Crystals of two elements: formation energy, volume per atom and density

For 6 crystals of two elements, the formation energy, volume per atom and density were calculated in MACE at the MACE-MPA-0 level and are listed in the table. Mean atomic masses come directly from the formulas, not from the calculations.

```
crystal  structure  formation energy (eV/atom)  mean atomic mass (u)  volume per atom (Å³)  density (g/cm³)
AlN       P4_2/mnm                      -1.424                 20.49                  11.1              3.1
InNi        P6/mmm                      -0.177                 86.76                  17.6              8.2
ZnPb3     P6_3/mmc                       0.123                171.74                  28.5             10.0
Fe2Pt         C2/m                      -0.080                102.26                  13.5             12.5
HfTa          C2/m                       0.108                179.72                  20.2             14.8
RuRe     CsCl type                       0.548                143.64                  14.8             16.1
```

The largest volume per atom in the table belongs to ZnPb3 (28.5 Å³), the smallest to AlN (11.1 Å³). Sorting by mean atomic mass roughly sorts by volume per atom too: a higher mean atomic mass mostly goes with a larger volume per atom. An exception appears with Fe2Pt, whose mean atomic mass of 102.26 u exceeds that of InNi (86.76 u). Its volume per atom, 13.5 Å³, is nevertheless smaller than that of InNi, 17.6 Å³.